This table holds calculated maximum atomic spin moments of 6 crystals of space group Cmcm. Method: r2SCAN, program: VASP. All geometries come from an earlier relaxation with PBE+U. The atomic mass column is taken from the chemical formula alone.

```
crystal     max. spin moment of an atom (μB)  mean atomic mass (u)
MnAlF5                                  4.64                  25.3
MnGaF5                                  4.64                  31.4
MnGa3Fe2O9                              3.95                  34.7
MnInF5                                  4.63                  37.8
NaMnTlO4                                2.54                  49.5
VTl3F8                                  0.00                  68.0
```

Crystals with a larger maximum atomic spin moment mostly have a lower mean atomic mass. The trend fails for MnInF5 against MnGa3Fe2O9. Maximum atomic spin moment: 4.63 μB and 3.95 μB. Mean atomic mass: 37.8 u and 34.7 u. So MnInF5 has the larger maximum atomic spin moment, yet its mean atomic mass is higher.